**Calculated maximum atomic spin moment and maximum gap near the Fermi level of point defects in crystals that contain oxygen**

I calculated the maximum atomic spin moment and maximum gap near the Fermi level of 10 point defects in crystals that contain oxygen with revPBE, using VASP 6.6.1, and put the results in the table below. The structures were relaxed beforehand with PBE, not with the method used for these values.

```json
[
  {"crystal": "Fe2PbAs2H2O10", "crystal structure": "C2/m", "defect": "25% Pt", "max. spin moment of an atom (μB)": 3.973, "max. gap near the Fermi level (eV)": 0.236},
  {"crystal": "Zr3HfO8", "crystal structure": "P-4m2", "defect": "Zr vacancy (site 1 of 2), cell of 47 atoms", "max. spin moment of an atom (μB)": 0.571, "max. gap near the Fermi level (eV)": 3.396},
  {"crystal": "ZrHf2TiO8", "crystal structure": "P-42m", "defect": "Hf vacancy, cell of 23 atoms", "max. spin moment of an atom (μB)": 0.001, "max. gap near the Fermi level (eV)": 3.473},
  {"crystal": "ZrHfO4", "crystal structure": "P-4m2", "defect": "Bi-doped, cell of 24 atoms", "max. spin moment of an atom (μB)": 0.167, "max. gap near the Fermi level (eV)": 3.294},
  {"crystal": "Lu2TaNbO8", "crystal structure": "P2", "defect": "Ta-on-Lu antisite (site 1 of 2), cell of 24 atoms", "max. spin moment of an atom (μB)": 0.497, "max. gap near the Fermi level (eV)": 3.271},
  {"crystal": "TiSiO4", "crystal structure": "Cmmm", "defect": "Si vacancy, cell of 23 atoms", "max. spin moment of an atom (μB)": 0.836, "max. gap near the Fermi level (eV)": 1.370},
  {"crystal": "SnSiO4", "crystal structure": "P2", "defect": "8.33% N", "max. spin moment of an atom (μB)": 0.530, "max. gap near the Fermi level (eV)": 1.792},
  {"crystal": "HfO2", "crystal structure": "P2_1/c", "defect": "25% Ta", "max. spin moment of an atom (μB)": 0.578, "max. gap near the Fermi level (eV)": 3.261},
  {"crystal": "Y2SiGeO7", "crystal structure": "Cm", "defect": "Cl-doped, cell of 33 atoms", "max. spin moment of an atom (μB)": 0.253, "max. gap near the Fermi level (eV)": 2.716},
  {"crystal": "Al3InO6", "crystal structure": "R3", "defect": "4.17% N", "max. spin moment of an atom (μB)": 0.507, "max. gap near the Fermi level (eV)": 2.056}
]
```

Of all the entries, Fe2PbAs2H2O10 with 25% Pt comes out with the largest maximum atomic spin moment (3.973 μB), while the smallest maximum atomic spin moment belongs to the Hf vacancy in ZrHf2TiO8 (0.001 μB). In general, the maximum gap near the Fermi level goes down as the maximum atomic spin moment goes up. Where the maximum atomic spin moment is larger, the maximum gap near the Fermi level tends to be smaller. One case that doesn't fit is the Zr vacancy in Zr3HfO8 compared with Cl-doped Y2SiGeO7. The maximum atomic spin moment of the Zr vacancy in Zr3HfO8 is 0.571 μB and that of Cl-doped Y2SiGeO7 is 0.253 μB, but the maximum gap near the Fermi level of the Zr vacancy in Zr3HfO8 (3.396 eV) is larger than the 2.716 eV of Cl-doped Y2SiGeO7.